**Computed band gap and volume per atom for crystals that contain oxygen**

The entries in the table are the band gap and volume per atom of 13 crystals that contain oxygen, computed with PBEsol in the unnamed plane-wave code.

| crystal | band gap (eV) | volume per atom (Å³) |
|---|---|---|
| SrTa2O6 (P-31m) | 4.4 | 14.264 |
| SrZr2PbO6 (P4/mmm) | 3.1 | 14.139 |
| TiWO5 (Pmc2_1) | 1.0 | 15.967 |
| LiCuO (Cmcm) | 0.8 | 12.503 |
| WPbO5 (Amm2) | 0.6 | 15.041 |
| Ag2O3 (Fdd2) | 0.4 | 12.381 |
| MnCd2SiO6 (Fm-3m) | 0.4 | 9.697 |
| BaCaInRuO6 (F-43m) | 0.3 | 13.166 |
| SrTaO3 (cubic perovskite) | 0.0 | 12.967 |
| NaRuO2 (R-3m) | 0.0 | 10.557 |
| Al2CO (R3m) | 0.0 | 11.393 |
| Mg5CuO6 (Cm) | 0.0 | 11.035 |
| CoO (rock salt) | 0.0 | 9.040 |

The volume per atom ranges from 9.040 Å³ for CoO to 15.967 Å³ for TiWO5. The band gap and the volume per atom go roughly hand in hand: a larger band gap usually comes with a larger volume per atom. MnCd2SiO6 and SrTaO3 go against this trend. MnCd2SiO6 has the larger band gap of the two (0.4 eV against 0.0 eV), yet its volume per atom, 9.697 Å³, is smaller than that of SrTaO3, 12.967 Å³.